## Table of minimum direct gap and energy above the bulk for sheets that contain tungsten

Here are 11 sheets that contain tungsten with their minimum direct gap and energy above the bulk. The values come from PBE+D3(BJ) calculations run in GPAW.

```
crystal             form  minimum direct gap (eV)  energy above the bulk (J/m²)
W3Se2S4     single layer                     1.85                         0.568
W3MoS8      single layer                     1.82                         0.542
W4TeS7      single layer                     1.73                         0.536
W4SeS7          2 layers                     1.69                         0.574
W2TeS3      single layer                     1.62                         0.589
WSe2            4 layers                     1.59                         0.609
W2Mo2Se3S5      2 layers                     1.41                         0.572
NbReWS6         2 layers                     1.31                         0.559
W2Mo2Te3S5      2 layers                     1.29                         0.501
W2MoTeS5        2 layers                     1.19                         0.578
Au2WS4          2 layers                     1.07                         0.376
```

W3Se2S4 has the largest minimum direct gap in the table at 1.85 eV, and Au2WS4 the smallest at 1.07 eV. Sorting by minimum direct gap tells little about energy above the bulk. The two look unrelated in this set.